### Calculated volume per atom, Young's modulus and Poisson's ratio for crystals that contain selenium

The table lists volume per atom, Young's modulus and Poisson's ratio for 14 crystals that contain selenium. We compute every value with SevenNet-0, running SevenNet.

```
crystal,structure,volume per atom (Å³),Young's modulus (GPa),Poisson's ratio
Li2SeC2SN2,P1,22.770,9.6,0.36
PdSe2,Pa-3,20.265,15.8,0.46
Pd4SeS7,R3,17.609,20.4,0.46
ZrZnCu2Se4,I-42m,23.906,21.4,0.43
Hg6TeSe5,P3m1,31.865,22.0,0.41
TiSn3Se8,R-3m,26.894,29.2,0.30
CaMg2CdSe4,Cm,29.766,35.1,0.36
MgCd4HgSe3S3,Cm,27.707,39.2,0.36
LiAlSe2,R3m,23.645,40.0,0.29
Mg6TeSeS4,P3m1,25.413,43.3,0.34
ZrHf3Se8,P-4m2,23.565,49.1,0.42
NaYSeS,Cm,24.594,56.5,0.27
Al2CuPSe2,I-4m2,21.682,64.9,0.34
CaMgSe2,P4/mmm,23.787,76.4,0.29
```

If we compare any two crystals, the one with the higher Young's modulus most often has the lower Poisson's ratio. Take ZrHf3Se8 and TiSn3Se8. The Young's modulus of ZrHf3Se8 is higher, 49.1 GPa against 29.2 GPa, but its Poisson's ratio, 0.42, is higher than that of TiSn3Se8, 0.30.

These calculations do not tell us whether all of these crystals can be made, and some of them exist only on paper.